We report density and volume per atom of 10 crystals of two elements, all computed with r2SCAN using VASP 6.6.1.

| crystal | structure | density (g/cm³) | volume per atom (Å³) |
|---|---|---|---|
| NaO | P4_2/mmc | 2.028 | 16.0 |
| Si7Ge | R3 | 3.030 | 18.4 |
| Ti3Si2 | P4/mbm | 4.380 | 15.1 |
| WO3 | P2_1/c | 7.128 | 13.5 |
| PdSb2 | C2/c | 7.448 | 26.0 |
| TaAl2 | P6_422 | 7.840 | 16.6 |
| InBi | C2/m | 8.991 | 29.9 |
| SrIr2 | cubic Laves | 13.684 | 19.1 |
| IrSi | CsCl type | 13.750 | 13.3 |
| CuIr | P-1 | 15.378 | 13.8 |

The density appears unrelated to the volume per atom within this set. Mean atomic mass over volume per atom gives the density. In u and Å³, a factor of 1.6605 converts it to g/cm³. WO3 and IrSi match closely in volume per atom, at 13.5 Å³ and 13.3 Å³, yet their densities are 7.128 g/cm³ and 13.750 g/cm³. The volume per atom is largest for InBi, at 29.9 Å³, and smallest for IrSi, at 13.3 Å³.